## Tabulated formation energy, minimum optical phonon frequency and elastic constant C44 for crystals of space group I4mm

Collected below are the formation energy, minimum optical phonon frequency and elastic constant C44 of 13 crystals of space group I4mm, obtained from PET-OMAD-S calculations carried out with UPET. The column for mean atomic mass stands apart from the others, being derived from the formula rather than calculated.

```
crystal	mean atomic mass (u)	formation energy (eV/atom)	min. optical phonon at Γ (cm⁻¹)	C44 (GPa)
CuAgRu	91	0.3818	110.38	83.7
GaMoAs	80	-0.2526	171.70	122.4
SrAgGe3	83	-0.3454	63.59	27.6
SrCuGe3	74	-0.3874	88.88	33.7
SrMg2InGe	65	-0.4014	80.42	32.9
MgGa3Pt	86	-0.4396	103.34	33.4
SrAuGe3	100	-0.4685	63.47	28.9
La2Sc2SiPb	101	-0.5447	59.03	5.4
SrGa3Pt	98	-0.6858	76.16	32.8
TiTaNbC3	60	-0.7971	146.05	125.1
HfTaNbC3	81	-0.8031	126.34	121.5
ZrTiVN3	39	-1.6254	157.14	90.7
ZrHfTiN3	60	-1.9260	143.65	114.8
```

Broadly speaking, minimum optical phonon frequency and elastic constant C44 move together: the crystals whose minimum optical phonon frequency is higher mostly show a higher elastic constant C44. Counter to this trend, the minimum optical phonon frequency of ZrTiVN3 (157.14 cm⁻¹) is higher than that of HfTaNbC3 (126.34 cm⁻¹), and yet the elastic constant C44 of ZrTiVN3 (90.7 GPa) is lower than that of HfTaNbC3 (121.5 GPa). A clear trend appears in SrCuGe3 88.88 cm⁻¹, SrAgGe3 63.59 cm⁻¹, SrAuGe3 63.47 cm⁻¹: with each step down the group, the minimum optical phonon frequency decreases.